Calculated volume per atom and elastic constant C33 of crystals of three elements

For 16 crystals of three elements, the table gives the volume per atom and elastic constant C33. These are calculated values, obtained with rVV10 in the unnamed code. Note the difference in origin: the mean atomic mass follows from the formula, while the other values were calculated.

| crystal | structure | volume per atom (Å³) | C33 (GPa) | mean atomic mass (u) |
|---|---|---|---|---|
| FeH2O2 | P-3m1 | 8.4 | 71 | 17.97 |
| ZnPbTe2 | P6_3mc | 34.3 | 59 | 131.94 |
| GePbSe3 | P3m1 | 26.2 | 57 | 103.35 |
| Li2ReCl6 | R-3 | 21.4 | 55 | 45.87 |
| TeCO | R3m | 26.2 | 43 | 51.87 |
| NbSbSe4 | P-6m2 | 25.1 | 42 | 88.43 |
| ZnSiSe3 | R-3 | 22.5 | 40 | 66.08 |
| CSO | R3m | 20.2 | 38 | 20.02 |
| Au2ReCl6 | R-3 | 23.6 | 37 | 88.09 |
| In2TeSe | R3m | 33.7 | 37 | 109.05 |
| Ti2Te2C | I4/mmm | 23.0 | 36 | 72.59 |
| InGeTe3 | R-3 | 32.9 | 32 | 114.05 |
| Na2ReCl6 | R-3 | 24.2 | 27 | 49.43 |
| Ag2WSe4 | I-42m | 27.4 | 27 | 102.21 |
| GePbC2 | P-6m2 | 19.0 | 26 | 75.96 |
| Ge4Te3Se | R-3m | 29.0 | 24 | 94.04 |

The elastic constant C33 ranges from 24 GPa for Ge4Te3Se up to 71 GPa for FeH2O2. Knowing the mean atomic mass of a crystal in this table tells us little about its elastic constant C33.